### Minimum direct gap and electron affinity for films that contain gallium

Below are minimum direct gap and electron affinity of 14 films that contain gallium. All values were calculated with AM05 in SIESTA. Before these calculations, each structure was relaxed with PBEsol.

| crystal | crystal structure | film | minimum direct gap (eV) | electron affinity (eV) |
|---|---|---|---|---|
| ScGaN2(100) | Pmn2_1 | 10.0 Å | 2.685 | 1.613 |
| Al3GaO6(0001) | – | 9 Å, Ga at the surface | 4.088 | 2.260 |
| AlGaB2N4(11-20) | P3m1 | 5.7 Å | 2.174 | 2.868 |
| GaCuTeS(11-20) | R3m | 4.0 Å | 1.885 | 3.435 |
| GaIn2Sb3(11-20) | P3m1 | 4.5 Å | 1.448 | 3.512 |
| GaInSb2(11-20) | P3m1 | 4.4 Å | 1.387 | 3.523 |
| GaIn2As3(100) | Imm2 | 8.4 Å | 1.135 | 3.675 |
| AlGa2In2As5(11-20) | R3m | 8.3 Å | 1.362 | 3.769 |
| Al2GaIn2As5(11-20) | R3m | 8.3 Å | 1.437 | 3.828 |
| Al2GaP2N(100) | Imm2 | 9.0 Å | 0.831 | 4.199 |
| GaInSbAs(11-20) | P3m1 | 6.4 Å | 0.840 | 4.341 |
| InGaZnO4(11-20) | R3m | 5.0 Å | 1.290 | 4.424 |
| GaInS3(010) | Cc | 6.7 Å | 1.691 | 4.507 |
| AlGaIn3P5(010) | Cm | 6.0 Å | 0.766 | 4.664 |

A smaller electron affinity is mostly found in crystals whose minimum direct gap is larger. GaInS3(010) does not fit this trend. Its minimum direct gap is larger than that of GaIn2As3(100) (1.691 eV against 1.135 eV), yet its electron affinity is larger (4.507 eV against 3.675 eV).